## Point defects in crystals that contain boron and their maximum shift of a host atom, defect formation energy and density of states near the Fermi level

We used VASP 6.6.1 with r2SCAN to calculate the maximum shift of a host atom, defect formation energy and density of states near the Fermi level of 10 point defects in crystals that contain boron. The table shows the values.

| crystal | crystal structure | defect | max. shift of a host atom (Å) | defect formation energy (eV) | DOS within 0.4 eV of the Fermi level (states/eV per atom) |
|---|---|---|---|---|---|
| SrHfB2C2 | P-3m1 | Sr vacancy, cell of 23 atoms | 0.020 | −1.71 | 0.23 |
| TaB2 | P6/mmm | B vacancy, cell of 23 atoms | 0.033 | −1.39 | 0.25 |
| NbB2 | P6/mmm | B vacancy, cell of 23 atoms | 0.026 | −0.80 | 0.28 |
| NaPt3B | P6/mmm | B interstitial, cell of 31 atoms | 0.093 | −0.09 | 0.24 |
| InBP2 | R3m | H interstitial, cell of 29 atoms | 0.761 | −0.08 | 0.18 |
| YB2 | P6/mmm | H interstitial, cell of 25 atoms | 0.064 | 0.06 | 0.26 |
| AlMoB | Cmcm | Mo-on-Al antisite, cell of 30 atoms | 0.059 | 1.99 | 0.34 |
| LaCo2B2 | I4/mmm | Co vacancy, cell of 24 atoms | 0.243 | 3.15 | 0.49 |
| VB2 | P6/mmm | N interstitial, cell of 25 atoms | 0.183 | 5.14 | 0.37 |
| ZrNb3B8 | P6/mmm | B interstitial, cell of 25 atoms | 0.275 | 6.21 | 0.28 |

Where the maximum shift of a host atom is larger, the defect formation energy is usually higher too. The H interstitial in InBP2 and the N interstitial in VB2 go against this tendency. The maximum shift of a host atom of the H interstitial in InBP2 is larger (0.761 Å against 0.183 Å), yet its defect formation energy is lower (−0.08 eV against 5.14 eV). The B interstitial in NaPt3B and the Mo-on-Al antisite in AlMoB likewise depart from the trend. Of the two, the B interstitial in NaPt3B has the larger maximum shift of a host atom (0.093 Å and 0.059 Å). The defect formation energy of the B interstitial in NaPt3B (−0.09 eV) is nonetheless lower than that of the Mo-on-Al antisite in AlMoB (1.99 eV). The maximum shift of a host atom ranges from 0.020 Å for the Sr vacancy in SrHfB2C2 to 0.761 Å for the H interstitial in InBP2. We consider neutral defects only. The energies assume that atoms are exchanged with the pure elements.